## Overview of defect formation energy and maximum gap near the Fermi level for point defects in crystals that contain phosphorus

For 17 point defects in crystals that contain phosphorus we calculated the defect formation energy and maximum gap near the Fermi level with r2SCAN in the unnamed plane-wave code, and the results are in the table below.

| crystal | crystal structure | defect | defect formation energy (eV) | max. gap near the Fermi level (eV) |
|---|---|---|---|---|
| AlGa2In2P5 | Cm | Cu interstitial, cell of 31 atoms | 2.22 | 1.5 |
| In6As5P | Cm | P-on-As antisite (site 4 of 5), cell of 36 atoms | 0.06 | 0.2 |
| Ba3P4 | Fdd2 | Ba interstitial, cell of 29 atoms | 4.15 | 0.5 |
| Ga2In6As7P | Pm | P interstitial, cell of 33 atoms | 2.69 | 0.3 |
| Ga2AsP | R3m | Ga-on-As antisite, cell of 28 atoms | 2.55 | 0.9 |
| Al2In2BiP3 | Pm | Bi-on-In antisite (next to 1 Bi and 3 P), cell of 32 atoms | 1.93 | 0.5 |
| AlIn3P4 | P-43m | Li interstitial, cell of 33 atoms | 0.54 | 1.7 |
| BaSrCd4P4 | C2/m | Ba interstitial, cell of 31 atoms | 1.42 | 1.1 |
| InP | zinc blende | Cu interstitial, cell of 33 atoms | 2.03 | 0.9 |
| Ga3AsP2 | Cm | P-on-As antisite (site 2 of 2), cell of 36 atoms | -0.14 | 1.8 |
| Al4As3P | Amm2 | Al interstitial, cell of 65 atoms | 3.83 | 0.8 |
| In4AsP3 | P3m1 | P-on-As antisite, cell of 32 atoms | -0.01 | 0.8 |
| Ga3As2P | I-4m2 | As-on-P antisite, cell of 30 atoms | 0.10 | 1.4 |
| GaInAsP | Pmm2 | P-on-As antisite, cell of 32 atoms | -0.05 | 0.8 |
| Al4SbAs2P | P-42m | As-on-P antisite, cell of 64 atoms | 0.12 | 1.0 |
| Al2In5P5N2 | Imm2 | P-on-N antisite (next to 2 Al and 2 In), cell of 28 atoms | -0.74 | 0.5 |
| In4PN3 | P-43m | In interstitial, cell of 33 atoms | 2.41 | 0.8 |

The maximum gap near the Fermi level and the defect formation energy show no obvious trend against each other in this set. The highest defect formation energy in the table belongs to the Ba interstitial in Ba3P4 (4.15 eV), the lowest defect formation energy to the P-on-N antisite in Al2In5P5N2 (-0.74 eV). The defects are neutral, and their energies are for atoms exchanged with the pure elements.